The table below collects the calculated Debye temperature, estimated Vickers hardness, Poisson's ratio and lattice parameter a of 8 crystals of space group P31m that contain nitrogen, obtained with PET-OMat-S in UPET.

| crystal | elastic Debye temperature (K) | estimated Vickers hardness (GPa) | Poisson's ratio | a (Å) |
|---|---|---|---|---|
| Ga6P5N | 440.4 | 8.19 | 0.23 | 6.5273 |
| AlIn5N6 | 425.8 | 9.53 | 0.29 | 6.0662 |
| AlGa2In3N6 | 495.2 | 11.62 | 0.27 | 5.8513 |
| Al2GaIn3N6 | 516.5 | 11.79 | 0.27 | 5.8155 |
| Al2Ga3InN6 | 634.8 | 15.60 | 0.24 | 5.6227 |
| B6As2PN3 | 820.6 | 17.52 | 0.24 | 5.1352 |
| AlGa2B3N6 | 846.1 | 18.77 | 0.27 | 5.0110 |
| Al2GaB3N6 | 934.2 | 19.55 | 0.27 | 4.9906 |

In this table the estimated Vickers hardness and the lattice parameter a place the crystals in exactly opposite orders. Splitting the table, the 3 crystals that contain boron average 5.0456 Å in lattice parameter a, and the rest 5.9766 Å. Across the table, the lattice parameter a is largest for Ga6P5N (6.5273 Å) and smallest for Al2GaB3N6 (4.9906 Å).